For 16 crystals that contain strontium, the maximum instantaneous d-shell moment and maximum lasting d-shell moment given here were computed at the PBEsol+DMFT level using w2dynamics 1.1.5 on the bands of Quantum ESPRESSO 7.5. The geometries were taken from an earlier relaxation performed with PBEsol. The DMFT results are for the paramagnetic state at 600 K. Of the quantities listed, the mean atomic mass is the one determined by the formula and not by the calculations.

```
crystal       structure  max. instantaneous moment of a d shell (μB)  mean atomic mass (u)  max. lasting moment of a d shell (μB)
SrNiWAs2          I-4m2                                         0.98                    96                                    0.1
SrMnWO6            P312                                         3.15                    47                                    2.9
Sr2FePbO6          I4/m                                         3.71                    53                                    3.5
SrTiNiAs2         I-4m2                                         1.62                    69                                    0.1
SrNiO2           P4/mmm                                         1.84                    45                                    1.8
SrMnSeO6           P312                                         3.15                    35                                    2.9
SrMoO3           I4/mcm                                         1.75                    46                                    0.5
SrTaNiAs2         I-4m2                                         0.99                    95                                    0.1
SrMoTeO6           P312                                         1.58                    45                                    0.0
SrMnSO6            P312                                         3.17                    30                                    3.0
SrCuO2           P4/mmm                                         0.75                    46                                    0.2
SrVNiAs2          I-4m2                                         2.11                    69                                    1.0
SrTiGaIr          F-43m                                         1.67                    99                                    0.1
SrMnBi2          I4/mmm                                         4.70                   140                                    4.7
Ba2SrRuO6           R-3                                         2.11                    56                                    1.5
Sr2Fe2Se2OF2     I4/mmm                                         3.82                    55                                    3.8
```

The maximum lasting d-shell moments and maximum instantaneous d-shell moments broadly follow each other: where the maximum lasting d-shell moment is larger, the maximum instantaneous d-shell moment is mostly larger too. A case that does not fit is the comparison of SrCuO2 (maximum lasting d-shell moment 0.2 μB, maximum instantaneous d-shell moment 0.75 μB) with SrMoTeO6 (maximum lasting d-shell moment 0.0 μB, maximum instantaneous d-shell moment 1.58 μB), where the larger maximum lasting d-shell moment is accompanied by a smaller maximum instantaneous d-shell moment.